For 7 crystals of space group C2/m, the table gives the net spin moment per atom and band gap on the k-point mesh as calculated in VASP 6.6.1 at the PBE+U level. Zero stands for any gap under 0.1 eV. Calculations of this kind do not show whether all of these crystals can be made. Some of them exist only on paper.

| crystal | net moment per atom (μB) | gap on the k-point mesh (eV) |
|---|---|---|
| Li3Ni2SbO6 | 0.33 | 2.8 |
| Cs2Rb4Fe2O5 | 0.00 | 1.9 |
| K2Hf4Cr2O13 | 0.19 | 1.0 |
| VMn4O8 | 1.31 | 0.8 |
| MnSnPbO5 | 0.38 | 0.8 |
| Rb2Cr6O13 | 0.57 | 0.0 |
| VMn6SbO12 | 1.30 | 0.0 |

The mean band gap on the k-point mesh is 0.5 eV among the 3 crystals that contain manganese and 1.4 eV among the rest. Compared pair by pair, the crystal whose net spin moment per atom is larger usually has the smaller band gap on the k-point mesh. VMn4O8 and Rb2Cr6O13 go against this tendency. VMn4O8 has the larger net spin moment per atom (1.31 μB against 0.57 μB), yet its band gap on the k-point mesh is larger: 0.8 eV against 0.0 eV.